Listed here are 8 crystals of space group Fm-3m with their formation energy, density and mean nearest-neighbour distance. The values come from calculations with r2SCAN, run in VASP. The mean atomic mass is not a calculated result. It follows from the chemical formula.

| crystal | formation energy (eV/atom) | mean atomic mass (u) | density (g/cm³) | mean nearest-neighbour distance (Å) |
|---|---|---|---|---|
| Sr2AlBiO6 | −2.509 | 50.72 | 6.69 | 2.1042 |
| Sr2CoWO6 | −2.622 | 51.40 | 6.91 | 2.1086 |
| Ba2HfTiO6 | −3.601 | 59.70 | 7.31 | 2.1801 |
| LaH3 | −0.688 | 35.48 | 5.47 | 2.4095 |
| TaNbCo6 | −0.042 | 78.43 | 11.15 | 2.5467 |
| K2InAuCl6 | −1.424 | 60.27 | 3.58 | 2.7704 |
| Cs2InAgCl6 | −1.669 | 70.12 | 4.01 | 2.7925 |
| InW3 | 0.569 | 166.58 | 16.36 | 2.8004 |

Of the crystals listed, InW3 has the largest mean nearest-neighbour distance, 2.8004 Å, and Sr2AlBiO6 the smallest, 2.1042 Å. The mean atomic mass and the mean nearest-neighbour distance mostly rise together in this table. Against the trend, Sr2CoWO6 combines a higher mean atomic mass than LaH3 (51.40 u versus 35.48 u) with a smaller mean nearest-neighbour distance (2.1086 Å versus 2.4095 Å). Similar mean atomic mass does not imply similar mean nearest-neighbour distance: Ba2HfTiO6 (59.70 u, 2.1801 Å) and K2InAuCl6 (60.27 u, 2.7704 Å) show this.